Table of formation energy and effective electron mass across crystals that contain germanium

For 10 crystals that contain germanium we calculated the formation energy and effective electron mass with LDA, using Quantum ESPRESSO. The results are collected in the table below. Unlike the other columns, the mean atomic mass needs no calculation, since the formula alone determines it.

| crystal | structure | mean atomic mass (u) | formation energy (eV/atom) | electron mass (mₑ) |
|---|---|---|---|---|
| Hf3Ge3N8 | C2 | 61.82 | -1.03 | 0.573 |
| HfGe3Sn4N8 | Pm | 61.45 | -0.39 | 0.454 |
| SiGeSe2S2 | P1 | 53.80 | -0.43 | 0.510 |
| Zn2SiGeN4 | Pc | 35.94 | -0.81 | 0.281 |
| Zn4Si3GeN8 | P1 | 33.15 | -0.97 | 0.320 |
| MgGeN2 | R3m | 31.24 | -0.67 | 0.143 |
| Ca2SiGeO6 | Fm-3m | 27.69 | -2.96 | 0.333 |
| Si3GeO8 | C2 | 23.74 | -2.82 | 0.568 |
| Li2SiGeO5 | Cc | 21.62 | -2.54 | 0.566 |
| Li4Si3GeO10 | P1 | 19.15 | -2.75 | 0.612 |

Sorting by formation energy and by mean atomic mass gives broadly similar orders, since crystals with a higher formation energy tend to have a higher mean atomic mass. MgGeN2 and Hf3Ge3N8 go against this tendency. The formation energy of MgGeN2 (-0.67 eV/atom) is higher than that of Hf3Ge3N8 (-1.03 eV/atom), yet its mean atomic mass (31.24 u) is lower than the mean atomic mass of Hf3Ge3N8 (61.82 u). A second exception is Li2SiGeO5, which has a higher formation energy than Ca2SiGeO6 (-2.54 eV/atom against -2.96 eV/atom), yet its mean atomic mass is lower than that of Ca2SiGeO6 (21.62 u against 27.69 u).